# Table of maximum shift of a host atom, outward shift of the neighbours and defect formation energy for point defects in crystals that contain aluminium

MACE 0.3.16 calculations at the MACE-MPA-0 level provide the maximum shift of a host atom, outward shift of the neighbours and defect formation energy listed here for 11 point defects in crystals that contain aluminium.

| crystal | crystal structure | defect | max. shift of a host atom (Å) | mean outward shift of neighbours (Å) | defect formation energy (eV) |
|---|---|---|---|---|---|
| AlInO3 | R3c | Al vacancy, cell of 39 atoms | 0.2 | 0.2 | 10.3 |
| ScAlO3 | R-3 | O vacancy, cell of 39 atoms | 0.2 | 0.1 | 6.4 |
| AlBN2 | P-4m2 | Al vacancy, cell of 31 atoms | 0.2 | 0.1 | 4.7 |
| Al2AsP | R3m | Al-on-As antisite, +1.2% biaxial strain in the (0001) plane, cell of 28 atoms | 0.1 | 0.1 | 2.6 |
| AlCuO2 | P6_3/mmc | Cu-on-Al antisite, cell of 32 atoms | 0.1 | 0.1 | 6.4 |
| Al2GaInO6 | Cm | O vacancy (next to 2 Al, 1 Ga and 1 In), cell of 29 atoms | 0.3 | 0.0 | 4.9 |
| Al2Cu | C2/m | Cu-on-Al antisite (next to 6 Al and 6 Cu), cell of 36 atoms | 0.1 | 0.0 | 0.0 |
| Al2Ga4As3P3 | P3m1 | P-on-As antisite (site 3 of 3), cell of 36 atoms | 0.1 | -0.1 | -0.3 |
| AlGaIn2O6 | P-6m2 | O vacancy (next to 3 Ga), cell of 29 atoms | 0.1 | -0.1 | 4.6 |
| AlGa2P3 | P3m1 | Al vacancy (site 1 of 2), cell of 35 atoms | 0.2 | -0.1 | 3.8 |
| Al2SbAs | Cm | Al vacancy (site 5 of 6), cell of 23 atoms | 0.4 | -0.3 | 2.2 |

The highest defect formation energy in the table belongs to the Al vacancy in AlInO3 (10.3 eV), the lowest to the P-on-As antisite in Al2Ga4As3P3 (-0.3 eV). As a rule, a larger outward shift of the neighbours goes with a higher defect formation energy in this table, though not in every case.

The Al-on-As antisite in Al2AsP and the O vacancy in Al2GaInO6 go against this tendency. The outward shift of the neighbours of the Al-on-As antisite in Al2AsP is larger (0.1 Å against 0.0 Å), but its defect formation energy is lower (2.6 eV against 4.9 eV). Averaged over the 5 crystals that contain oxygen, the defect formation energy is 6.5 eV. For the rest it is 2.2 eV. Defect energies refer to neutral defects and to atoms exchanged with the pure elements.